## Minimum direct gap, shortest interatomic distance and density for a set of crystals that contain oxygen

Unnamed-code calculations at the r2SCAN+rVV10 level gave the minimum direct gap, shortest interatomic distance and density of 7 crystals that contain oxygen shown in the table. The mean atomic mass given in the table is obtained from the formula, not from the calculations.

| crystal | structure | minimum direct gap (eV) | shortest distance (Å) | mean atomic mass (u) | density (g/cm³) |
|---|---|---|---|---|---|
| SiO2 | CdI2 type | 7.5 | 1.787 | 20.0 | 3.56 |
| Ba2TiO4 | P4/mmm | 2.4 | 1.964 | 55.2 | 4.87 |
| CeO2 | CdI2 type | 2.7 | 2.263 | 57.4 | 5.80 |
| SnO | Cmce | 2.0 | 2.136 | 67.4 | 6.33 |
| Ba2HfO4 | I4/mmm | 4.0 | 2.076 | 73.9 | 7.42 |
| Rh2O3 | tetradymite | 0.9 | 1.976 | 50.8 | 7.88 |
| HfO2 | CdI2 type | 5.4 | 2.096 | 70.2 | 8.51 |

The minimum direct gap ranges from 0.9 eV for Rh2O3 to 7.5 eV for SiO2. Comparing the minimum direct gap with the shortest interatomic distance for these crystals gives no clear relation.